The 12 crystals of space group P3m1 that contain selenium below are listed with their minimum optical phonon frequency, elastic constant C33 and lattice parameter a, computed by MACE-MPA-0 in MACE.

```
crystal	min. optical phonon at Γ (cm⁻¹)	C33 (GPa)	a (Å)
CdPbTeSe	15.67	46	4.48
MgZn2CdSe4	19.27	91	4.19
Mg3Cu5SeS7	20.47	97	3.85
BeCd5Se3S3	21.65	94	4.17
InAuSe2	23.74	28	4.35
Cu4SeS3	24.25	116	3.74
Mg2Zn3CdSe6	26.13	92	4.18
Be2Cd4Se3S3	26.51	121	4.03
Mg6TeSe3S2	29.47	75	4.24
Zn4Te2SeS	31.13	100	4.18
Mg2Mn4SeS5	33.71	62	4.11
ZnBeCdSe3	36.47	116	4.03
```

A larger lattice parameter a mostly goes with a lower elastic constant C33 in these crystals. An exception is Mg2Zn3CdSe6: its lattice parameter a is larger than that of Mg2Mn4SeS5 (4.18 Å against 4.11 Å), yet its elastic constant C33 is higher (92 GPa against 62 GPa).